## Density, volume per atom and formation energy of crystals of space group R3

For 10 crystals of space group R3, density, volume per atom and formation energy were computed. The method was SevenNet-l3i5, and the program was SevenNet. The table shows the results. The mean atomic mass follows directly from the formula. It was not calculated.

```
crystal         density (g/cm³)  volume per atom (Å³)  mean atomic mass (u)  formation energy (eV/atom)
Zr3HfZn4O12                6.21                 12.11                 45.28                       -2.53
AlIn2N3                    5.86                 14.10                 49.77                       -0.38
Lu3Ga4InO12                7.59                 12.15                 55.53                       -2.37
LaLuAl2O6                  7.14                 10.78                 46.38                       -3.30
TiAl9Ni2Pt3                6.96                 15.81                 66.22                       -0.73
Al5BN6                     3.26                  9.76                 19.15                       -1.28
Al4GaIn3O12                5.76                 10.30                 35.70                       -2.26
LiTi2BiO6                  5.74                 11.79                 40.76                       -2.44
Ti3GaO6                    4.85                 10.58                 30.93                       -2.59
Sr3CaSc2Ru2O12             5.06                 12.92                 39.35                       -2.46
```

A higher mean atomic mass mostly goes with a higher density. Compare AlIn2N3 and Zr3HfZn4O12. For AlIn2N3, the mean atomic mass is 49.77 u, for Zr3HfZn4O12 it is 45.28 u. So the mean atomic mass of AlIn2N3 is higher. But the density of AlIn2N3, 5.86 g/cm³, is lower than that of Zr3HfZn4O12, 6.21 g/cm³. Why is AlIn2N3 less dense than Zr3HfZn4O12, with heavier atoms? Its volume per atom is larger, 14.10 Å³ against 12.11 Å³. Since density is mean atomic mass over volume per atom, this fully explains it. Lu3Ga4InO12 has the highest density in the table, 7.59 g/cm³. The lowest density belongs to Al5BN6, with 3.26 g/cm³.